# The effective electron mass and volume per atom of crystals of space group Fm-3m from calculation

This table covers 8 crystals of space group Fm-3m. For each of them it gives the effective electron mass and volume per atom. The values come from rSCAN calculations run in GPAW.

```
crystal    electron mass (mₑ)  volume per atom (Å³)
Ba2MgWO6                1.152                  13.4
Cs2TeBr6                0.449                  37.4
Li3P                    0.426                  13.1
Rb2TeBr6                0.406                  35.4
Li3As                   0.394                  14.4
Ba2MgTeO6               0.371                  13.4
Na2TeBr6                0.366                  33.3
Li3Sb                   0.346                  17.7
```

The volume per atom and the effective electron mass show no clear relation in this table. No crystal in the table exceeds the effective electron mass of Ba2MgWO6, which is 1.152 mₑ. None falls below that of Li3Sb, which is 0.346 mₑ.